Crystals of space group Pnma: band gap and formation energy

Below are 12 crystals of space group Pnma. For each one the table gives the band gap and formation energy, as calculated with rev-vdW-DF2 in Quantum ESPRESSO 7.5.

```
crystal  band gap (eV)  formation energy (eV/atom)
BeGeF4            5.27                       -2.75
Sb2S3             1.21                       -0.38
Y2Se3             0.36                       -1.96
SnI2              1.80                       -0.78
P2S3              0.75                       -0.15
PbF2              4.30                       -2.48
As2Se3            0.48                       -0.10
BePbF4            5.20                       -2.92
SnCl2             3.07                       -1.20
PbICl             2.67                       -1.13
WTeSe             0.89                       -0.27
SnICl             2.33                       -1.01
```

On the whole, band gap and formation energy pull in opposite directions here: where the band gap is larger, the formation energy is usually lower. Exceptions exist. Take Sb2S3: its band gap, 1.21 eV, is larger than that of Y2Se3, 0.36 eV. Yet its formation energy, -0.38 eV/atom, is higher than that of Y2Se3, -1.96 eV/atom. At the top end of the formation energy range sits As2Se3 with -0.10 eV/atom, and at the bottom end sits BePbF4 with -2.92 eV/atom. Splitting the table, the 3 entries that contain fluorine come out at a mean formation energy of -2.72 eV/atom, compared with -0.78 eV/atom for the remainder.